For 9 films with (001) faces, the table gives the mean nearest-neighbour distance and work function. The values come from calculations with PBEsol, carried out in GPAW.

```
crystal,crystal structure,film,mean nearest-neighbour distance (Å),work function (eV)
Al12W(001),Im-3,11.3 Å,2.69,4.094
Ta2Mo5(001),–,"11 Å, Ta at the surface",2.69,4.136
Ta(001),bcc,4.9 Å,2.73,3.833
FeCo(001),Imma,7.9 Å,2.39,5.011
Al4Ni3(001),C2/m,13.6 Å,2.38,4.455
W3Mo2(001),C2/m,10.0 Å,2.64,3.937
Ga3Os(001),P4_2/mnm,13.5 Å,2.46,4.626
Ni2Cu5(001),C2/m,14.9 Å,2.46,4.780
NiCu2(001),I4/mmm,10.6 Å,2.46,4.772
```

Crystals with a larger mean nearest-neighbour distance tend to have a smaller work function. One exception is Ni2Cu5(001). Its mean nearest-neighbour distance of 2.46 Å exceeds the 2.38 Å of Al4Ni3(001), but its work function (4.780 eV) is larger than that of Al4Ni3(001) (4.455 eV). The work function ranges from 3.833 eV for Ta(001) to 5.011 eV for FeCo(001).